This table lists the band gap and electron affinity of 6 films that contain silver. The values were calculated with LDA in GPAW. The atomic positions and cells were relaxed with r2SCAN beforehand.

```
crystal	crystal structure	film	band gap (eV)	electron affinity (eV)
AgGaS2(110)	I-42d	6.1 Å	1.87	4.31
BaAg2SnS4(010)	I222	7.1 Å	1.60	4.35
AgCl(001)	rock salt	5.4 Å	1.15	4.94
AgSbSe(010)	Pnma	6.4 Å	0.71	4.44
Zn2AgBO4(100)	I-42m	9.5 Å	0.66	6.01
Ag4TeSe(010)	Pc	8.7 Å	0.53	4.58
```

Crystals with a larger electron affinity tend to have a smaller band gap. This is a general trend and not a strict rule. The trend does not hold for AgCl(001) and AgSbSe(010). AgCl(001) has an electron affinity of 4.94 eV, while AgSbSe(010) has 4.44 eV. However, AgCl(001) has a band gap of 1.15 eV, which is larger than the 0.71 eV of AgSbSe(010). AgGaS2(110) has a band gap of 1.87 eV. This is the largest band gap in the table. Ag4TeSe(010) has the smallest band gap, at 0.53 eV.